Computed mean nearest-neighbour distance and effective hole mass for a set of crystals of four elements

Using r2SCAN calculations run in VASP, the mean nearest-neighbour distance and effective hole mass were determined for 9 crystals of four elements. The results are shown below.

| crystal | structure | mean nearest-neighbour distance (Å) | hole mass (mₑ) |
|---|---|---|---|
| CaAu2SiS4 | I222 | 2.2766 | 0.533 |
| Li2AlGaSe4 | I-4 | 2.4342 | 0.560 |
| Al4GaInAs6 | C222 | 2.4726 | 0.232 |
| La2YSc3O9 | P3m1 | 2.2273 | 3.974 |
| KLaHf2O6 | I-42m | 2.1802 | 1.306 |
| HfTiGe2O8 | C2/m | 1.9217 | 1.698 |
| MgZnSeS | P3m1 | 2.4297 | 0.462 |
| V4WMoO16 | C2 | 1.7341 | 1.886 |
| TiZnCu2Se4 | I-42m | 2.4179 | 1.568 |

In these crystals, a larger effective hole mass generally goes along with a smaller mean nearest-neighbour distance. Comparing La2YSc3O9 with HfTiGe2O8 shows a departure from the tendency: La2YSc3O9 has the larger effective hole mass (3.974 mₑ versus 1.698 mₑ) but the larger mean nearest-neighbour distance (2.2273 Å versus 1.9217 Å). The two ends of the range in effective hole mass are marked by La2YSc3O9, with 3.974 mₑ, and by Al4GaInAs6, with 0.232 mₑ. Separating the table into the 4 crystals that contain oxygen and the rest gives mean values of the effective hole mass of 2.216 mₑ and 0.671 mₑ respectively.